# Density of states near the Fermi level, substitution energy and distance to the site's neighbours for a set of tin-doped crystals

Below are 9 tin-doped crystals with their density of states near the Fermi level, substitution energy and distance to the site's neighbours, all computed with PBEsol using the unnamed code.

| crystal | crystal structure | defect | DOS within 0.4 eV of the Fermi level (states/eV per atom) | substitution energy (eV) | mean distance to neighbours (Å) |
|---|---|---|---|---|---|
| Ca3Ga8 | Immm | Sn-doped, cell of 33 atoms | 0.3 | 0.122 | 2.59 |
| VO2 | P4_2/mnm | Sn-doped, cell of 24 atoms | 0.5 | 2.706 | 2.05 |
| AlNi | CsCl type | Sn-doped, cell of 32 atoms | 0.4 | 3.475 | 2.68 |
| CaCdBiF | P4/nmm | Sn-doped, cell of 32 atoms | 0.1 | -0.043 | 2.88 |
| In2SbAs | R3m | Sn-doped, cell of 28 atoms | 0.1 | 0.711 | 2.75 |
| La2GaIn | P4/mmm | Sn-doped, cell of 32 atoms | 0.7 | -0.341 | 3.30 |
| TaNb5N6 | Cm | Sn-doped, cell of 36 atoms | 0.2 | 5.165 | 2.37 |
| PdSe2 | Pa-3 | Sn-doped, cell of 24 atoms | 0.6 | 0.742 | 2.83 |
| TiNb2Mo4 | Fmm2 | Sn-doped, cell of 28 atoms | 0.8 | -0.214 | 2.99 |

The distance to the site's neighbours is largest for Sn-doped La2GaIn (3.30 Å) and smallest for Sn-doped VO2 (2.05 Å). Sorting by distance to the site's neighbours roughly reverses the order by substitution energy, with lower substitution energies mostly among crystals of larger distance to the site's neighbours. Not every pair fits. Although the distance to the site's neighbours of Sn-doped PdSe2 is larger than that of Sn-doped Ca3Ga8 (2.83 Å, 2.59 Å), its substitution energy, 0.742 eV, is higher than the 0.122 eV of Sn-doped Ca3Ga8. Defect energies are given for neutral defects, with atoms exchanged with the pure elements.